This table holds band gap and surface energy for 9 films that contain magnesium. The values come from PBE calculations run in VASP.

| crystal | crystal structure | film | band gap (eV) | surface energy (J/m²) |
|---|---|---|---|---|
| MgIn5(10-10) | P-62m | 5.0 Å | 0.0 | 0.426 |
| MgSnS2(110) | P4/mmm | 8.4 Å | 0.0 | 0.189 |
| MgSnP2(110) | I-42d | 6.3 Å | 0.7 | 0.701 |
| MgZnO2(010) | C2/m | 7.6 Å | 0.8 | 1.736 |
| MgPbTeSe(11-20) | R3m | 6.4 Å | 0.8 | 0.426 |
| MgZn2O3(11-20) | P3m1 | 6.5 Å | 1.8 | 1.018 |
| MgZn2SeS2(100) | I-4m2 | 8.0 Å | 2.3 | 0.409 |
| Mg3TeSeS(11-20) | P3m1 | 4.3 Å | 3.0 | 0.305 |
| MgTiO3(100) | C2/m | 19.0 Å | 3.3 | 0.247 |

Knowing the band gap of a crystal in this table tells little about its surface energy.